Listed below are 10 films that contain silicon together with their ionisation energy, band gap and electron affinity, as obtained from calculations with HSE06@PBE in GPAW. The underlying structures are those obtained from an earlier relaxation with r2SCAN.

```
crystal         crystal structure              film  ionisation energy (eV)  band gap (eV)  electron affinity (eV)
Cs2SiF6(110)                Fm-3m            12.5 Å                    9.53            8.5                     1.1
MgSiN2(010)                Pna2_1            16.2 Å                    6.38            4.4                     2.0
SiC(110)              zinc blende   7.7 Å, H-capped                    5.69            3.0                     2.7
Si2Ge3Sn(100)               I-4m2   4.1 Å, H-capped                    5.00            2.1                     2.9
SiO2(001)                    C2/c             3.4 Å                    9.73            6.7                     3.0
SiGe2(101)               I4_1/amd  11.6 Å, H-capped                    4.74            1.6                     3.1
Si5Sn(010)                   Imm2  17.8 Å, H-capped                    4.54            1.1                     3.5
Sr2HfSiO6(110)              Fm-3m             8.2 Å                    6.35            2.8                     3.6
SiSn(0001)                  P-6m2  13.9 Å, H-capped                    4.61            0.8                     3.8
ZnSiAsP(010)                   Cc             3.9 Å                    6.06            2.0                     4.0
```

The data suggest an inverse link between band gap and electron affinity, in the sense that a smaller electron affinity is mostly found together with a larger band gap. Against this tendency, SiO2(001) has a larger band gap than SiC(110) (6.7 eV and 3.0 eV) but a larger electron affinity (3.0 eV and 2.7 eV). The crystals ZnSiAsP(010) and Cs2SiF6(110) mark the two ends of the range in electron affinity, with 4.0 eV and 1.1 eV, respectively.